# Elemental crystals compared by Poisson's ratio and Young's modulus

For 8 elemental crystals, the following table gives the Poisson's ratio and Young's modulus as calculated with SCAN in VASP 6.6.1.

<table>
<tr><th>crystal</th><th>Poisson's ratio</th><th>Young's modulus (GPa)</th></tr>
<tr><td>W (bcc)</td><td>0.2923</td><td>410</td></tr>
<tr><td>Si (P6_3/mmc)</td><td>0.2219</td><td>166</td></tr>
<tr><td>Cu (fcc)</td><td>0.3341</td><td>168</td></tr>
<tr><td>Al (fcc)</td><td>0.3712</td><td>60</td></tr>
<tr><td>Fe (fcc)</td><td>0.2507</td><td>526</td></tr>
<tr><td>Fe (bcc)</td><td>0.4352</td><td>69</td></tr>
<tr><td>Ru (fcc)</td><td>0.2448</td><td>517</td></tr>
<tr><td>Zr (fcc)</td><td>0.3324</td><td>90</td></tr>
</table>

No crystal here goes above the Poisson's ratio of Fe (bcc), which is 0.4352, or below that of Si, which is 0.2219. If you sort the crystals by Young's modulus, the Poisson's ratio generally falls as you go, if not at every single step. W goes against this: its Young's modulus is higher than that of Si (410 GPa against 166 GPa), yet its Poisson's ratio is higher (0.2923 against 0.2219).